### Computed density and mean nearest-neighbour distance of crystals of space group Pm

We calculate the density and mean nearest-neighbour distance of 8 crystals of space group Pm with AM05, using SIESTA, and collect the results below.

```
crystal       density (g/cm³)  mean nearest-neighbour distance (Å)
CsRbP2H4O8              3.048                                 1.46
V2W3C2N3               12.534                                 2.12
Nb2W3C2N3              12.839                                 2.18
Ta2W3C2N3              15.674                                 2.19
Ni2Pd2Si3Ge             7.501                                 2.34
Ta3NiSi4               10.386                                 2.41
ZrHfW2Si4              10.132                                 2.53
MgZnCd2As2I2            4.532                                 2.60
```

At 2.60 Å, the mean nearest-neighbour distance of MgZnCd2As2I2 is the largest in the set. CsRbP2H4O8 has the smallest, 1.46 Å. We see no clear trend linking the mean nearest-neighbour distance to the density in these data. Down the group, the mean nearest-neighbour distance grows steadily: V2W3C2N3 2.12 Å, Nb2W3C2N3 2.18 Å, Ta2W3C2N3 2.19 Å.